## A comparison of shear modulus, elastic constant C12, minimum optical phonon frequency and elastic constant C13 across crystals that contain tin

For 13 crystals that contain tin, the shear modulus, elastic constant C12, minimum optical phonon frequency and elastic constant C13 were calculated with PBE, using VASP, and the results are collected in the following table.

```
crystal            shear modulus (GPa)  C12 (GPa)  min. optical phonon at Γ (cm⁻¹)  C13 (GPa)
SnO2 (R32)                        5.47      13.94                              -49         24
K2Sn2SbAs (P3m1)                 13.51      14.56                               31         13
Ge2SnPb (P-4m2)                  21.85      18.33                               35         30
SnPb4Se5 (I4/mmm)                27.70      47.73                              -48         12
Sn4PbSe5 (I4/mmm)                28.14      48.44                              -42         12
Mg2SnSe3 (P-3m1)                 31.79      34.83                               61         38
CuSnPF (P4/mmm)                  34.32      34.38                              -43         35
SiSn (wurtzite)                  37.26      32.86                               48         21
Si2Sn (I-4m2)                    42.96      22.17                               66         43
ZnSnO3 (R32)                     50.45     136.43                               85         94
Si6GeSn (R3m)                    51.99      41.59                               88         34
Hf2SiSnO8 (I-4m2)                61.33     147.76                               30        134
Zr2SiSnO8 (I-4m2)                63.33      96.78                               71        132
```

Si6GeSn stands at the upper end of the range, with a minimum optical phonon frequency of 88 cm⁻¹, and SnO2 at the lower end, with -49 cm⁻¹. The shear modulus and the minimum optical phonon frequency rise together in most cases, though not in every pair of crystals. CuSnPF departs from this trend. Its shear modulus is higher than that of Ge2SnPb (34.32 GPa against 21.85 GPa), yet its minimum optical phonon frequency is lower (-43 cm⁻¹ against 35 cm⁻¹). Of the crystals in the table, 3 contain lead. Their mean minimum optical phonon frequency is -18 cm⁻¹, while that of the remaining crystals is 39 cm⁻¹.

By the usual convention, imaginary phonon frequencies appear in the table as negative numbers. Any such entry signals that the structure is unstable in this arrangement.